**Crystals of space group Cm that contain nitrogen: density, volume per atom and formation energy**

For this exercise I calculated the density, volume per atom and formation energy of 11 crystals of space group Cm that contain nitrogen with LDA, running CP2K 2026.2, and collected the results in the table below. Only the mean atomic mass is not a calculated result here. The formula determines it.

| crystal | density (g/cm³) | volume per atom (Å³) | formation energy (eV/atom) | mean atomic mass (u) |
|---|---|---|---|---|
| Sc2AlGaN4 | 5.1 | 9.86 | -1.62 | 30.3 |
| GaIn5As3N3 | 6.3 | 19.88 | -0.07 | 75.9 |
| ZrTiN2 | 6.7 | 10.43 | -2.20 | 41.8 |
| ScAl4GaIn2N8 | 4.9 | 11.98 | -1.20 | 35.3 |
| YAl2Ga2InN6 | 5.3 | 12.48 | -1.07 | 40.1 |
| ScAlGaN3 | 4.3 | 11.70 | -1.48 | 30.6 |
| AlGa2N3 | 5.3 | 10.87 | -1.13 | 34.7 |
| Al3B3SbN5 | 2.9 | 14.39 | -0.72 | 25.4 |
| ScGaInN3 | 5.6 | 13.37 | -0.96 | 45.3 |
| ScIn2BN4 | 5.8 | 12.23 | -0.62 | 42.7 |
| Al2In3As3N2 | 5.6 | 19.26 | -0.36 | 65.1 |

As a rule, where the mean atomic mass is higher, the density is higher too. There are exceptions, such as Al2In3As3N2 and ZrTiN2: Al2In3As3N2 has the higher mean atomic mass (65.1 u against 41.8 u), yet its density is lower (5.6 g/cm³ against 6.7 g/cm³). Why is Al2In3As3N2 less dense than ZrTiN2 when its atoms are heavier? Each atom takes up more space, 19.26 Å³ against 10.43 Å³. Density is mean atomic mass over volume per atom, so the larger volume outweighs the extra mass.